Table 1 lists the density, minimum direct gap, volume per atom and formation energy of 8 crystals of space group I4/mmm, calculated at the optB88-vdW level with SIESTA.

```
crystal    density (g/cm³)  minimum direct gap (eV)  volume per atom (Å³)  formation energy (eV/atom)
Bi2SeO2                8.9                      1.2                  19.6                     -1.1081
SrC2                   3.2                      2.4                  19.1                     -0.1963
K2MgCl4                2.2                      5.2                  26.8                     -2.4288
Na5Ag3O4               4.3                      0.3                  16.0                     -1.0891
K2MgF4                 2.8                      6.8                  14.9                     -3.5931
K2MgI4                 3.6                      2.8                  40.5                     -1.8131
K2SrTa2O7              6.1                      2.5                  14.5                     -3.1622
Ta2O5                  5.5                      1.6                  19.1                     -2.9573
```

- With few exceptions, the minimum direct gap is smaller where the density is higher.
- Exceptions do occur. K2SrTa2O7 has a higher density than Na5Ag3O4 (6.1 g/cm³ against 4.3 g/cm³), yet its minimum direct gap is larger (2.5 eV against 0.3 eV).
- Of all entries, K2MgF4 has the largest minimum direct gap (6.8 eV) and Na5Ag3O4 the smallest (0.3 eV).
- Separating the 3 crystals that contain magnesium from the rest gives mean minimum direct gaps of 4.9 eV and 1.6 eV, respectively.